# Gap between filled and empty levels and substitution energy of point defects in crystals that contain calcium

For 17 point defects in crystals that contain calcium, we calculated the gap between filled and empty levels and substitution energy with HSE06, running the unnamed code. Here is what came out.

| crystal | crystal structure | defect | gap between filled and empty levels (eV) | substitution energy (eV) |
|---|---|---|---|---|
| CaSc2O4 | Cmcm | In-doped, cell of 42 atoms | 0.0 | 5.822 |
| Ca3As2P | P-62m | Sc-doped, cell of 36 atoms | 0.0 | 0.119 |
| Ca2Sn3O8 | C2/m | Ga-doped, cell of 26 atoms | 0.4 | 2.197 |
| Ca3Zn2Cu2P4 | P-3m1 | Sb-doped, cell of 33 atoms | 0.6 | 0.877 |
| CaF2 | fluorite | Hf-doped, cell of 24 atoms | 0.9 | 5.472 |
| CaP | P-62m | As-doped, cell of 72 atoms | 1.0 | 0.017 |
| CaWO4 | I4_1/a | Lu-doped, cell of 24 atoms | 1.1 | 0.308 |
| CaAl2O4 | P2_1/m | Pb-doped, cell of 28 atoms | 1.1 | 8.526 |
| Sr2Ca2BiSbO | I4mm | P-doped, cell of 35 atoms | 1.4 | -0.226 |
| Ca2SnO4 | Pbam | Au-doped, cell of 28 atoms | 1.6 | 6.160 |
| Ca2Ga2O5 | Ima2 | P-doped, cell of 36 atoms | 1.8 | 6.905 |
| Ca2PtO4 | Pbam | N-doped, cell of 28 atoms | 2.2 | 3.546 |
| CaV2O6 | C2/m | Se-doped, cell of 54 atoms | 2.9 | 3.272 |
| CaV2O5 | Pmmn | N-doped, cell of 32 atoms | 2.9 | 3.619 |
| CaMoO4 | I4_1/a | Se-doped, cell of 24 atoms | 3.2 | 4.297 |
| Ca2Ta2O7 | Fd-3m | S-doped, cell of 44 atoms | 3.2 | 4.610 |
| SrCa4O5 | C2/m | S-doped, cell of 30 atoms | 4.7 | 2.861 |

The 3 crystals that contain phosphorus have a mean gap between filled and empty levels of 0.5 eV, compared with 2.0 eV for the rest. As far as this table goes, the gap between filled and empty levels and the substitution energy look unrelated.